I calculated electron affinity, ionisation energy and minimum direct gap for 10 films with (110) faces with revPBE, using SIESTA. The results are collected in the table below. All structures used here had first been relaxed with PBEsol.

```
crystal	crystal structure	film	electron affinity (eV)	ionisation energy (eV)	minimum direct gap (eV)
ScN(110)	rock salt	6.3 Å	1.98	2.9	1.13
Lu2Si2O7(110)	C2/m	5.3 Å	2.31	6.1	3.82
Sc4InN5(110)	C2/m	12.1 Å	2.44	3.4	0.97
HfSiO4(110)	I4_1/amd	9.3 Å	3.02	7.6	4.61
ScInN2(110)	P4/mmm	4.6 Å	3.37	3.6	0.64
GaP(110)	zinc blende	3.8 Å	3.49	5.4	2.19
InSb(110)	zinc blende	11.5 Å	3.57	4.3	0.81
BN(110)	–	8 Å, B at the surface	3.97	6.5	3.07
InAs(110)	zinc blende	17.2 Å	4.07	4.7	0.63
CdGeP2(110)	I-42d	4.0 Å	4.12	5.4	1.31
```

As a rule, the ionisation energy is higher where the minimum direct gap is larger, though not in every case. ScN(110) and InAs(110) are an exception. ScN(110) has the larger minimum direct gap (1.13 eV against 0.63 eV). Yet its ionisation energy is lower, at 2.9 eV against 4.7 eV. Among the entries, 4 crystals contain indium. Their mean minimum direct gap comes to 0.76 eV, while the remaining crystals give 2.69 eV. I find the largest minimum direct gap for HfSiO4(110) (4.61 eV) and the smallest for InAs(110) (0.63 eV).